**Numerical experiment: ionisation energy, band gap, layer spacing and electron affinity of sheets that contain phosphorus**

In this experiment 9 sheets that contain phosphorus were calculated with PBE+D3(BJ) in VASP, and their ionisation energy, band gap, layer spacing and electron affinity are set out below.

```
crystal        form  ionisation energy (eV)  band gap (eV)  layer spacing (Å)  electron affinity (eV)
VAgP2Se6   2 layers                     5.0          0.261              6.567                     4.8
Al2PCl     2 layers                     6.0          0.666             10.989                     5.4
AgBiP2Se6  2 layers                     5.4          1.365              6.587                     4.1
SiP        2 layers                     5.5          1.452              6.643                     4.0
Pd3P2S8    3 layers                     6.2          1.481              7.303                     4.7
P2S3       2 layers                     5.5          1.976              4.776                     3.5
ZnPS3      2 layers                     6.0          2.177              6.399                     3.8
SbPO4      2 layers                     6.5          4.025              5.144                     2.4
AsPO4      2 layers                     8.7          4.126              4.148                     4.6
```

Sorting the table by ionisation energy shows the band gap increasing for the most part. The tendency fails for Al2PCl relative to SiP: the ionisation energy is higher for Al2PCl (6.0 eV, as against 5.5 eV), whereas the band gap is smaller (0.666 eV, as against 1.452 eV). Of the crystals in the table, AsPO4 has the largest band gap, at 4.126 eV, and VAgP2Se6 the smallest, at 0.261 eV.